This table holds volume per atom, bulk modulus and minimum optical phonon frequency for 8 crystals that contain strontium, all calculated in MACE 0.3.16 at the MACE-MPA-0 level.

```
crystal              volume per atom (Å³)  bulk modulus (GPa)  min. optical phonon at Γ (cm⁻¹)
SrSc2B2O7 (R32)                    16.986               69.95                               44
BaSrHfSnO6 (P4/mmm)                14.380              146.03                               40
Ba2Sr7 (P-3m1)                     56.016               11.20                               31
BaSrAs (Imm2)                      36.245               26.28                               28
Sr4LiMg (I422)                     43.213               15.35                               27
SrCoSO (Cmcm)                      17.731               65.95                               21
Sr2Tl2CuO6 (Cmce)                  15.107               71.10                              −55
BaSrTiRuO6 (F-43m)                 12.854              169.55                               79
```

The highest bulk modulus in the table belongs to BaSrTiRuO6 (169.55 GPa), the lowest to Ba2Sr7 (11.20 GPa). The ranking by bulk modulus is the ranking by volume per atom turned around, without exception.

A minus sign in the phonon frequency column denotes an imaginary frequency, which indicates that the structure is not stable in its current form.